Calculated values of the change in volume per atom and distance to the site's neighbours are reported here for 9 point defects in crystals that contain silicon. All calculations were carried out in UPET at the PET-OMat-S level.

```
crystal    crystal structure                                                               defect  change in volume (%)  mean distance to neighbours (Å)
TiSi                    Cmmm                                                               25% Ge                 2.995                            2.786
SnSiO4                  Cmmm                       12.5% N, +3% biaxial strain in the (010) plane                 0.678                            2.079
Si3Sn                  P-4m2  As-doped, +1.6% biaxial strain in the (001) plane, cell of 32 atoms                 0.108                            2.515
Si3Ge5Sn2                 C2                                                                20% C               -12.489                            2.099
ZrHfSi2O8              I-4m2                                                             16.7% Ga                 2.069                            1.814
Fe11Si5                Pm-3m                                                                5% Sb                 1.600                            2.526
SiC                       Cm                                            N-doped, cell of 30 atoms                 2.336                            2.150
Si5Ge3Sn2                R3m                                                             6.67% Mn                 0.387                            2.476
Si3C                     R3m                                                              11.1% B                 0.583                            2.060
```

The values show no evident connection between the distance to the site's neighbours and the change in volume per atom. The distance to the site's neighbours is nearly the same for SnSiO4 with 12.5% N (2.079 Å) and Si3Ge5Sn2 with 20% C (2.099 Å), but the change in volume per atom differs clearly: 0.678 % against -12.489 %. Of all entries, TiSi with 25% Ge has the largest distance to the site's neighbours, at 2.786 Å, while ZrHfSi2O8 with 16.7% Ga has the smallest, at 1.814 Å.